Listed below are 6 crystals of space group C2 that contain bromine with their formation energy, band gap and lattice parameter c. These are calculated values, obtained with PBEsol in VASP.

| crystal | formation energy (eV/atom) | band gap (eV) | c (Å) |
|---|---|---|---|
| Cu2BrN | 0.220 | 0.000 | 5.594 |
| Ni3Sb2PBr | -0.181 | 0.000 | 7.812 |
| CsRbGeI3Br3 | -1.118 | 0.000 | 7.691 |
| CsRbTiI3Br3 | -1.485 | 0.681 | 7.669 |
| CsRbZrI3Br3 | -1.618 | 1.814 | 7.741 |
| Na5LiBr2Cl4 | -1.771 | 4.500 | 6.919 |

- There is no evident connection between the band gap and the lattice parameter c among these crystals.
- The 3 crystals that contain rubidium have a mean lattice parameter c of 7.700 Å, the others one of 6.775 Å.
- Of the crystals in the table, Ni3Sb2PBr has the largest lattice parameter c, at 7.812 Å, and Cu2BrN has the smallest lattice parameter c, at 5.594 Å.

It should be kept in mind that PBEsol usually underestimates band gaps compared with measurement.